Listed below are 15 crystals with the half-Heusler structure together with their elastic constant C11 and lattice thermal conductivity at 300 K. All values were calculated with PBEsol using VASP 6.6.1.

| crystal | C11 (GPa) | lattice thermal conductivity at 300 K (W/(m K)) |
|---|---|---|
| TiPtSi | 247.04 | 31 |
| TiCoSb | 286.14 | 25 |
| TiNiGe | 263.95 | 25 |
| VFeSb | 310.39 | 24 |
| ZrCoSb | 293.36 | 24 |
| ZrCoAs | 299.81 | 22 |
| LiMgN | 270.74 | 20 |
| TiPtSn | 217.71 | 19 |
| TiPdSn | 188.74 | 17 |
| LiZnN | 291.46 | 15 |
| ScPtSb | 190.46 | 13 |
| LiMgP | 113.75 | 11 |
| LuPdSb | 160.73 | 9 |
| YPtSb | 179.76 | 5 |
| LiZnSb | 76.88 | 5 |

- The elastic constant C11 of VFeSb, 310.39 GPa, is the highest value in the table. At the other end, 76.88 GPa is obtained for LiZnSb.
- Crystals with a higher elastic constant C11 tend to have a higher lattice thermal conductivity at 300 K as well.
- An exception is found for ZrCoAs and TiPtSi: the elastic constant C11 of ZrCoAs is higher (299.81 GPa against 247.04 GPa), yet its lattice thermal conductivity at 300 K is lower (22 W/(m K) against 31 W/(m K)).
- A mean elastic constant C11 of 293.10 GPa is found for the 3 crystals that contain cobalt, compared with 209.30 GPa for the rest.